### Point defects in crystals that contain titanium: distance to the site's neighbours and change in volume per atom

The table lists the distance to the site's neighbours and change in volume per atom of 12 point defects in crystals that contain titanium, as calculated with PET-OMat-S in UPET.

| crystal | crystal structure | defect | mean distance to neighbours (Å) | change in volume (%) |
|---|---|---|---|---|
| TiSi2 | Cmcm | 25% Ga | 2.8030 | 3.1 |
| Zr3TiO8 | P-43m | Bi-doped, cell of 48 atoms | 2.1221 | 2.0 |
| TiVCN | R3m | Hf-doped, cell of 28 atoms | 2.1884 | 1.9 |
| Sr4Ti3O10 | I4/mmm | 5% N | 1.9417 | 0.6 |
| TiO2 | C2/m | 6.25% N | 1.8019 | 0.6 |
| Hf3Ti2N5 | R-3m | 8.33% Zr | 2.2769 | 0.2 |
| HfTiN2 | P4/mmm | C-doped, +2% biaxial strain in the (001) plane, cell of 32 atoms | 2.1952 | 0.2 |
| TiSi | Cmmm | Nb-doped, +1.2% biaxial strain in the (100) plane, cell of 32 atoms | 2.7777 | 0.1 |
| Ti4AlN3 | P6_3/mmc | 16.7% Ga | 2.9128 | -0.1 |
| TiC | rock salt | Mo-doped, cell of 32 atoms | 2.1626 | -0.1 |
| Ti3TaSi3Ge | Pmm2 | Ga-doped, cell of 32 atoms | 2.8072 | -0.1 |
| TiNbS4 | Cmmm | N-doped, cell of 24 atoms | 2.0143 | -1.8 |

Among the crystals listed, TiSi2 with 25% Ga has the largest change in volume per atom, at 3.1 %, and N-doped TiNbS4 the smallest, at -1.8 %. The values in the table give no indication of a clear link between the change in volume per atom and the distance to the site's neighbours.